### The elastic constant C13, formation energy and elastic constant C33 of crystals of space group P3m1

Calculated values of the elastic constant C13, formation energy and elastic constant C33 are given below for 13 crystals of space group P3m1. They were obtained with PET-OMAD-S, using UPET. It should be borne in mind that the mean atomic mass is determined by the chemical formula alone and was not calculated. Not all of the crystals considered here are necessarily accessible in practice. Calculations of this kind do not decide that question, and some of the crystals exist only on paper.

```json
[
  {"crystal": "Ti8V2C3N3", "C13 (GPa)": 102.06, "formation energy (eV/atom)": -1.064, "C33 (GPa)": 328.0, "mean atomic mass (u)": 35},
  {"crystal": "MgSiAs2", "C13 (GPa)": 33.07, "formation energy (eV/atom)": -0.121, "C33 (GPa)": 109.9, "mean atomic mass (u)": 51},
  {"crystal": "InB2SbP2", "C13 (GPa)": 53.96, "formation energy (eV/atom)": 0.211, "C33 (GPa)": 220.1, "mean atomic mass (u)": 53},
  {"crystal": "TiCu", "C13 (GPa)": 107.79, "formation energy (eV/atom)": 0.057, "C33 (GPa)": 202.4, "mean atomic mass (u)": 56},
  {"crystal": "GaInAsP3", "C13 (GPa)": 35.54, "formation energy (eV/atom)": -0.035, "C33 (GPa)": 87.9, "mean atomic mass (u)": 59},
  {"crystal": "GaIn2P3", "C13 (GPa)": 38.96, "formation energy (eV/atom)": -0.240, "C33 (GPa)": 133.9, "mean atomic mass (u)": 65},
  {"crystal": "Al3CuPt", "C13 (GPa)": 63.37, "formation energy (eV/atom)": -0.594, "C33 (GPa)": 271.1, "mean atomic mass (u)": 68},
  {"crystal": "MgZnCdSe3", "C13 (GPa)": 35.00, "formation energy (eV/atom)": -0.798, "C33 (GPa)": 89.8, "mean atomic mass (u)": 73},
  {"crystal": "AlIn2Sb2P", "C13 (GPa)": 29.15, "formation energy (eV/atom)": -0.099, "C33 (GPa)": 95.7, "mean atomic mass (u)": 89},
  {"crystal": "CdHgTeS", "C13 (GPa)": 35.30, "formation energy (eV/atom)": -0.305, "C33 (GPa)": 75.2, "mean atomic mass (u)": 118},
  {"crystal": "CdPbSe2", "C13 (GPa)": 30.68, "formation energy (eV/atom)": -0.405, "C33 (GPa)": 60.5, "mean atomic mass (u)": 119},
  {"crystal": "TaWN", "C13 (GPa)": 269.35, "formation energy (eV/atom)": -0.529, "C33 (GPa)": 438.8, "mean atomic mass (u)": 126},
  {"crystal": "GeSn2Pb", "C13 (GPa)": 26.70, "formation energy (eV/atom)": 0.138, "C33 (GPa)": 73.7, "mean atomic mass (u)": 129}
]
```

As a rule, though not without exceptions, the crystals with the higher elastic constants C13 are also those with the higher elastic constants C33. Comparison of GaInAsP3 with MgSiAs2 shows a departure from this pattern. The elastic constant C13 of GaInAsP3 is higher (35.54 GPa compared with 33.07 GPa), whereas its elastic constant C33 is lower (87.9 GPa compared with 109.9 GPa). A further exception is provided by CdHgTeS and AlIn2Sb2P. The higher elastic constant C13 is found for CdHgTeS (35.30 GPa against 29.15 GPa), yet its elastic constant C33 of 75.2 GPa is lower than the 95.7 GPa obtained for AlIn2Sb2P. Among the crystals listed, TaWN has the highest elastic constant C13, at 269.35 GPa, whereas the lowest elastic constant C13, 26.70 GPa, belongs to GeSn2Pb.